Calculated with WC in GPAW: electron affinity, ionisation energy and band gap of 9 films that contain antimony. These calculations used structures already relaxed with PBEsol.

```
crystal          crystal structure                    film  electron affinity (eV)  ionisation energy (eV)  band gap (eV)
GaInSb2(11-20)                P3m1                   8.9 Å                    3.70                    4.67           0.97
Ga3InSbAs3(010)                 Cm                  10.4 Å                    4.22                    4.84           0.63
SrCd2Sb2(11-20)                  –  9 Å, Sb at the surface                    3.28                    3.96           0.68
GaBSb2(11-20)                  R3m                   8.0 Å                    4.21                    4.58           0.37
BiSb(11-20)                    R3m                   6.7 Å                    4.35                    4.53           0.19
Sb4Te3Se3(010)                C2/m                   4.1 Å                    3.30                    4.63           1.33
InSb(10-10)               wurtzite                   4.0 Å                    3.54                    4.75           1.21
AlSb(11-20)               wurtzite                  13.1 Å                    3.73                    4.80           1.07
Sb4Te5Se(010)                 C2/m                   8.5 Å                    4.17                    4.77           0.59
```

Sorting by band gap brings out an inverse trend. A larger band gap generally means a smaller electron affinity. InSb(10-10) and SrCd2Sb2(11-20) go against this. InSb(10-10) has the larger band gap (1.21 eV against 0.68 eV), yet its electron affinity is larger: 3.54 eV against 3.28 eV. BiSb(11-20) has the largest electron affinity in the table, 4.35 eV. SrCd2Sb2(11-20) has the smallest, 3.28 eV.